Each row of the table is one of 17 films that contain nickel. The work function and density of states near the Fermi level are given for each. The calculations used AM05 and were run in SIESTA 5.4.2. A note on structures. These were relaxed with PBEsol before the calculations here.

| crystal | crystal structure | film | work function (eV) | DOS within 0.2 eV of the Fermi level (states/eV per atom) |
|---|---|---|---|---|
| NiSi(100) | Pnma | 5.1 Å | 4.69 | 0.7 |
| AlNi(110) | CsCl type | 4.0 Å | 4.57 | 0.7 |
| NiRuSi2(110) | P4/mmm | 8.2 Å | 4.60 | 0.6 |
| FeNiAs2(11-20) | – | 7 Å, Fe at the surface | 4.73 | 0.8 |
| CoNiAs2(11-20) | – | 7 Å, Co at the surface | 4.86 | 0.6 |
| Al4Ni3(001) | C2/m | 9.0 Å | 4.20 | 0.6 |
| Ni2PdSi3(010) | – | 10 Å, Pd at the surface | 4.77 | 0.3 |
| Fe3CoNiPd(010) | Amm2 | 7.3 Å | 4.27 | 1.0 |
| LuNi2B2C(100) | I4/mmm | 3.4 Å | 4.18 | 0.5 |
| CoNi(10-10) | R-3m | 5.6 Å | 4.32 | 1.4 |
| InNi2Sb(100) | Pmn2_1 | 5.7 Å | 4.31 | 0.6 |
| NiCu(10-10) | R-3m | 5.0 Å | 4.60 | 1.2 |
| NiPdSi2(100) | Pmn2_1 | 5.1 Å | 4.39 | 0.4 |
| Fe5Ni(010) | Cmmm | 7.8 Å | 4.58 | 1.1 |
| FeNi3(111) | – | 8 Å, Ni at the surface | 4.79 | 0.8 |
| CoNi2Si3(010) | – | 10 Å, Co at the surface | 4.71 | 0.4 |
| NiPtSi2(010) | Pmc2_1 | 11.6 Å | 4.50 | 0.5 |

Start with the extremes. CoNiAs2(11-20) has the largest work function in the table, at 4.86 eV. LuNi2B2C(100) has the smallest, at 4.18 eV. Look at the density of states near the Fermi level and work function columns side by side. No clear trend appears in this set.